Mean nearest-neighbour distance, density and lattice parameter c of crystals of the NiAs type that contain bismuth

Here are 8 crystals of the NiAs type that contain bismuth with their mean nearest-neighbour distance, density and lattice parameter c. The values were calculated with PBE, using Quantum ESPRESSO. The mean atomic mass is fixed by the formula, so it is not something the calculations produced.

| crystal | mean nearest-neighbour distance (Å) | density (g/cm³) | mean atomic mass (u) | c (Å) |
|---|---|---|---|---|
| NiBi | 2.68 | 11.19 | 134 | 5.244 |
| RhBi | 2.80 | 12.00 | 156 | 5.719 |
| PtBi | 2.85 | 14.14 | 202 | 5.568 |
| PdBi | 2.87 | 11.29 | 158 | 5.744 |
| GaBi | 3.02 | 8.57 | 139 | 7.653 |
| InBi | 3.17 | 8.44 | 162 | 7.693 |
| BiSb | 3.21 | 8.31 | 165 | 7.820 |
| LaBi | 3.37 | 7.55 | 174 | 8.161 |

As a rough guide, the crystals whose lattice parameter c is larger are mostly also the ones whose mean nearest-neighbour distance is larger. An example that does not fit is RhBi, whose lattice parameter c of 5.719 Å is larger than the 5.568 Å of PtBi, while its mean nearest-neighbour distance, at 2.80 Å, is smaller than the 2.85 Å of PtBi. The mean nearest-neighbour distance ranges from 2.68 Å for NiBi up to 3.37 Å for LaBi. As a rule, PBE gives slightly too large volumes, and the densities are correspondingly a bit too low.